## Crystals of two elements and their Young's modulus, Fermi velocity and elastic constant C11

The table lists the Young's modulus, Fermi velocity and elastic constant C11 of 8 crystals of two elements. All values were calculated with r2SCAN in the unnamed code.

| crystal | structure | Young's modulus (GPa) | mean Fermi velocity (×10⁵ m/s) | C11 (GPa) |
|---|---|---|---|---|
| MnAu | CsCl type | 92 | 9.3 | 137 |
| Al2Co | I4/mmm | 183 | 3.3 | 190 |
| AlRu | CsCl type | 302 | 5.8 | 350 |
| Cd2Ge | antifluorite | 40 | 9.6 | 72 |
| TiW2 | CdI2 type | 234 | 3.8 | 349 |
| SnAs | rock salt | 93 | 15.3 | 152 |
| In2Cd | antifluorite | 18 | 13.6 | 48 |
| Ti3Ag | Cu3Au type | 34 | 1.4 | 155 |

The Young's modulus and the elastic constant C11 tend to rise together. A higher Young's modulus mostly goes with a higher elastic constant C11. One exception is MnAu. It has a higher Young's modulus than Ti3Ag (92 GPa against 34 GPa), but a lower elastic constant C11 (137 GPa against 155 GPa). The Young's modulus is highest for AlRu (302 GPa) and lowest for In2Cd (18 GPa).